### Films that contain magnesium: surface energy and band gap

For 17 films that contain magnesium, the table gives the surface energy and band gap. These are calculated values, obtained with PBE in the unnamed code.

```
crystal             crystal structure    film  surface energy (J/m²)  band gap (eV)
MgGeO3(0001)                      R-3   9.3 Å                  0.889            3.7
MgGeN2(11-20)                    P3m1   8.1 Å                  1.060            0.8
MgCd4Te4S(010)                     Cm   4.6 Å                  0.187            2.1
Mg4TeSe3(11-20)                   R3m   6.5 Å                  0.403            2.3
MgSe(110)                   rock salt   7.8 Å                  0.630            1.3
MgHgTeSe(11-20)                   R3m  11.2 Å                  0.199            1.1
Mg3HgSeS3(11-20)                 P3m1  10.3 Å                  0.398            1.8
SrMgO2(001)                      Pnma  11.4 Å                  1.006            2.7
Mg2CdO3(10-10)                  P-3m1  10.8 Å                  2.132            0.0
MgO(11-20)                   wurtzite   6.6 Å                  1.325            3.1
MgIn5(10-10)                    P-62m   5.0 Å                  0.429            0.0
Mg2Cd2TeSe3(11-20)               P3m1   8.8 Å                  0.259            1.9
CaMgGe(110)              half-Heusler  19.2 Å                  0.700            0.6
LaMg(110)                   CsCl type  11.2 Å                  0.794            0.0
Li2Mg(100)                       Cmcm   7.3 Å                  0.597            0.0
MgSiP2(110)                     I-42d   8.1 Å                  0.774            1.1
MgZnSe2(110)                   P4/mmm   8.2 Å                  0.263            0.0
```

The surface energy spans a range from 0.187 J/m² for MgCd4Te4S(010) up to 2.132 J/m² for Mg2CdO3(10-10), which mark the lowest and highest values in the set. The band gap does not appear to depend in any clear way on the surface energy for these crystals. If you separate out the 4 crystals that contain oxygen, their mean surface energy comes to 1.338 J/m². The remaining crystals have a mean of 0.515 J/m².